What follows is a table of mean nearest-neighbour distance and formation energy for 15 crystals of three elements, all of it calculated with PET-OMat-S in UPET.

```
crystal    structure  mean nearest-neighbour distance (Å)  formation energy (eV/atom)
VMnC2           Amm2                                 1.84                        0.21
MgZn2N2        P-3m1                                 2.11                       -0.22
ScMoC2      P6_3/mmc                                 2.20                       -0.47
Li6Br3N        Fm-3m                                 2.23                       -1.14
CoIr3Si4          Pm                                 2.38                       -0.63
VCu3Se4        P-43m                                 2.39                       -0.49
SiGeSn2         Imm2                                 2.54                        0.10
Hg2PCl          P3m1                                 2.58                       -0.19
Ti2Al3Co3        R3m                                 2.60                        0.03
CuPtIr          P3m1                                 2.65                        0.03
Nb6AlGa         Pm-3                                 2.66                       -0.18
LaAlRu          Imma                                 2.74                       -0.43
LaCoPb2         Cmcm                                 2.77                       -0.19
Hg3TeSe2       P-3m1                                 2.94                       -0.02
BaSr3Pb4          Cm                                 3.36                       -0.56
```

The mean nearest-neighbour distance tells me little about the formation energy here. The two do not seem to be related in any clear way. I find ScMoC2 and Li6Br3N close in mean nearest-neighbour distance (2.20 Å and 2.23 Å) but well apart in formation energy (-0.47 eV/atom and -1.14 eV/atom).